## Crystals that contain niobium, calculated densities of states near the Fermi level

Below are densities of states near the Fermi level for 8 crystals that contain niobium. These are calculated values, obtained with WC in ABINIT. Structures were taken from an earlier relaxation with PBEsol. Mean atomic masses are given from the formula and are not calculation results.

```json
[
  {"crystal": "NbTeO (Pmn2_1)", "DOS within 0.2 eV of the Fermi level (states/eV per atom)": 0.625, "mean atomic mass (u)": 78.8},
  {"crystal": "HfNbC2 (P4/mmm)", "DOS within 0.2 eV of the Fermi level (states/eV per atom)": 0.297, "mean atomic mass (u)": 73.9},
  {"crystal": "Nb2C (CdI2 type)", "DOS within 0.2 eV of the Fermi level (states/eV per atom)": 0.478, "mean atomic mass (u)": 65.9},
  {"crystal": "TiNbPb2O6 (Pmm2)", "DOS within 0.2 eV of the Fermi level (states/eV per atom)": 0.241, "mean atomic mass (u)": 65.1},
  {"crystal": "NbP (WC type)", "DOS within 0.2 eV of the Fermi level (states/eV per atom)": 0.255, "mean atomic mass (u)": 61.9},
  {"crystal": "NbAlCo2 (P4/mmm)", "DOS within 0.2 eV of the Fermi level (states/eV per atom)": 0.735, "mean atomic mass (u)": 59.4},
  {"crystal": "NbO2 (rutile)", "DOS within 0.2 eV of the Fermi level (states/eV per atom)": 0.495, "mean atomic mass (u)": 41.6},
  {"crystal": "NbVO4 (P-4m2)", "DOS within 0.2 eV of the Fermi level (states/eV per atom)": 0.278, "mean atomic mass (u)": 34.6}
]
```

We find no clear trend of the density of states near the Fermi level with the mean atomic mass in this set. Compare Nb2C (mean atomic mass 65.9 u, density of states near the Fermi level 0.478 states/eV per atom) with TiNbPb2O6 (mean atomic mass 65.1 u, density of states near the Fermi level 0.241 states/eV per atom). The mean atomic masses are close, the densities of states near the Fermi level clearly differ. NbAlCo2 has the highest density of states near the Fermi level in the table, at 0.735 states/eV per atom. TiNbPb2O6 has the lowest, at 0.241 states/eV per atom.